Calculations with the unnamed code at the r2SCAN level supply the shear modulus, mean nearest-neighbour distance, elastic constant C11 and Debye temperature of the 10 crystals of space group P4/mmm assembled in the table.

```
crystal    shear modulus (GPa)  mean nearest-neighbour distance (Å)  C11 (GPa)  elastic Debye temperature (K)
BaSrAsCl                  22.8                               3.2054       66.1                         239.19
TiAl2Rh                   72.9                               2.7506      223.6                         482.09
TiAl                      78.7                               2.8146      213.3                         589.75
Ba2GaSbO6                 99.5                               2.1397      290.9                         523.50
Hf2SiC                   105.6                               2.4995      304.9                         418.04
Mn4Co3Ni                 109.3                               2.4718      305.5                         536.45
Al5Co4Pt                 121.4                               2.4720      374.3                         567.59
ZrHfC2                   183.1                               2.3380      477.7                         614.12
Ti4CN3                   208.3                               2.1126      555.6                         970.27
Ti2TaNbC4                222.7                               2.1875      587.7                         781.98
```

Of the crystals in the table, Ti2TaNbC4 has the highest shear modulus, at 222.7 GPa, while BaSrAsCl has the lowest, at 22.8 GPa. On the whole, the elastic constant C11 and the shear modulus rise together: where the elastic constant C11 is higher, the shear modulus is usually higher too. One pair that goes against it is TiAl2Rh and TiAl. Although TiAl2Rh has the higher elastic constant C11, 223.6 GPa compared with 213.3 GPa, its shear modulus of 72.9 GPa is lower than the 78.7 GPa of TiAl. For the 4 crystals that contain carbon, the mean shear modulus comes to 179.9 GPa, and for the remaining crystals to 84.1 GPa.